## Computed shear modulus, volume per atom and bulk modulus for crystals that contain nickel

The shear modulus, volume per atom and bulk modulus of 8 crystals that contain nickel fill the table below. None of these numbers is measured. UPET computes them all with PET-OMat-S.

```
crystal     structure  shear modulus (GPa)  volume per atom (Å³)  bulk modulus (GPa)
Fe6Co4NiPt       C2/m                54.27                 11.98              169.64
Co2NiPd        P4/mmm                82.41                 12.10              172.84
Ni2CuRu2         C2/m                98.21                 12.34              204.41
NiCu2Ag         I-4m2                43.59                 12.96              141.56
Ni3Rh5           Cmm2               109.32                 12.96              218.64
CoNiIrSi6        I4mm                46.06                 13.87              155.26
HfNiSi2          Pmma                66.21                 15.01              134.62
Zr2ZnAl2Ni       C2/m                54.93                 16.98              113.04
```

- Between Fe6Co4NiPt, at 11.98 Å³, and Zr2ZnAl2Ni, at 16.98 Å³, lie the volumes per atom of all the other crystals.
- Where the volume per atom is larger, the bulk modulus tends to be lower.
- With a volume per atom of 12.96 Å³, Ni3Rh5 outranks Fe6Co4NiPt at 11.98 Å³. Its bulk modulus, however, comes out higher: 218.64 GPa for Ni3Rh5 against 169.64 GPa for Fe6Co4NiPt.